A table of crystals of space group R3 with their mean nearest-neighbour distance, bulk modulus and shear modulus

The table below lists the mean nearest-neighbour distance, bulk modulus and shear modulus of 15 crystals of space group R3, as calculated with MACE-MPA-0 in MACE.

| crystal | mean nearest-neighbour distance (Å) | bulk modulus (GPa) | shear modulus (GPa) |
|---|---|---|---|
| HfMn2SnO6 | 2.089 | 172.35 | 68 |
| Sc2AlGaS6 | 2.448 | 83.52 | 32 |
| BaSrLaRuO6 | 2.161 | 114.12 | 40 |
| Zr4Te3SO4 | 2.344 | 120.45 | 32 |
| TiFe2BiO6 | 2.009 | 123.06 | 32 |
| Lu4Al3GaO12 | 2.004 | 185.41 | 84 |
| Gd2AlGaO6 | 2.015 | 158.27 | 58 |
| Hf2ZnHgO6 | 2.059 | 89.14 | 29 |
| CsKSnH6O6 | 1.314 | 24.80 | 7 |
| Cr3FeSi4 | 2.313 | 167.58 | 106 |
| Li2TaOsS6 | 2.326 | 51.01 | 16 |
| YTiAl2O6 | 1.956 | 183.50 | 83 |
| Ga5SbAs4P2 | 2.443 | 55.18 | 21 |
| Ni3PtGe4 | 2.490 | 124.57 | 19 |
| AlGa4In3O12 | 1.975 | 178.34 | 75 |

Among these crystals, Cr3FeSi4 has the highest shear modulus and CsKSnH6O6 the lowest. In most cases, the crystals whose bulk modulus is higher are also those whose shear modulus is higher. One exception is Ni3PtGe4. Its bulk modulus of 124.57 GPa exceeds the 83.52 GPa of Sc2AlGaS6, while its shear modulus, at 19 GPa, is lower than that of Sc2AlGaS6, at 32 GPa. Averaged over the 5 crystals that contain aluminium, the shear modulus is 66 GPa. For the remaining crystals the mean is 37 GPa.